Worked example with crystals of space group Pm that contain sulfur: formation energy, volume per atom and density

Below you will find 13 crystals of space group Pm that contain sulfur. Their formation energy, volume per atom and density were calculated with r2SCAN+rVV10, and VASP 6.6.1 was the program used. Strictly speaking, the mean atomic mass is not a result of these calculations but a value that follows from the formula.

| crystal | formation energy (eV/atom) | mean atomic mass (u) | volume per atom (Å³) | density (g/cm³) |
|---|---|---|---|---|
| WSn3Te7S | −0.1243 | 122 | 30.4 | 6.7 |
| Nb3WTe7S | −0.4433 | 116 | 25.7 | 7.5 |
| Hf2TeSe2S | −1.4813 | 112 | 26.4 | 7.1 |
| W4TeSe4S3 | −0.6666 | 106 | 20.5 | 8.6 |
| Sn4Te2SeS | −0.3706 | 105 | 29.3 | 6.0 |
| Sn8Te3Se4S | −0.3922 | 105 | 29.0 | 6.0 |
| WMo3Te4Se3S | −0.4996 | 104 | 23.3 | 7.4 |
| PtSnSe2S2 | −0.5000 | 89 | 22.3 | 6.6 |
| Ge2Sn2Se3S | −0.3562 | 81 | 25.0 | 5.4 |
| WMoSeS3 | −0.9341 | 76 | 18.7 | 6.7 |
| MoSnSeS3 | −0.4284 | 65 | 22.0 | 4.9 |
| GeSeS | −0.2482 | 61 | 21.4 | 4.8 |
| TiSnSeS3 | −0.9606 | 57 | 22.2 | 4.3 |

- One trend stands out: when the mean atomic mass is higher, the density is in most cases higher too.
- Not every pair follows it. Compare WSn3Te7S and W4TeSe4S3: the mean atomic mass of WSn3Te7S is 122 u, that of W4TeSe4S3 is 106 u, but for the density we find 6.7 g/cm³ for WSn3Te7S and 8.6 g/cm³ for W4TeSe4S3, so the density of WSn3Te7S is lower.
- Although the atoms of WSn3Te7S are heavier than those of W4TeSe4S3, they take up more room (30.4 Å³ against 20.5 Å³ per atom). Density is mean atomic mass over volume per atom, and here the larger volume outweighs the larger mass, so WSn3Te7S is less dense.
- Likewise, comparing Sn4Te2SeS and WMoSeS3 shows that the tendency does not always hold. The mean atomic mass is higher for Sn4Te2SeS (105 u) than for WMoSeS3 (76 u), but the density is lower for Sn4Te2SeS (6.0 g/cm³) than for WMoSeS3 (6.7 g/cm³).
- The atoms of Sn4Te2SeS are heavier, yet Sn4Te2SeS is the less dense of the two. The reason is that they take up more room: 29.3 Å³ per atom against 18.7 Å³ for WMoSeS3. Density is mean atomic mass divided by volume per atom, so the extra volume more than makes up for the extra mass.
- Looking down the column, W4TeSe4S3 has the highest density in the table (8.6 g/cm³), while TiSnSeS3 has the lowest (4.3 g/cm³).
- On average, the density is 7.4 g/cm³ for the 5 crystals that contain tungsten and 5.6 g/cm³ for the remaining ones.
- Even with almost the same mean atomic mass, 106 u for W4TeSe4S3 and 105 u for Sn8Te3Se4S, these two crystals differ clearly in density, at 8.6 g/cm³ and 6.0 g/cm³.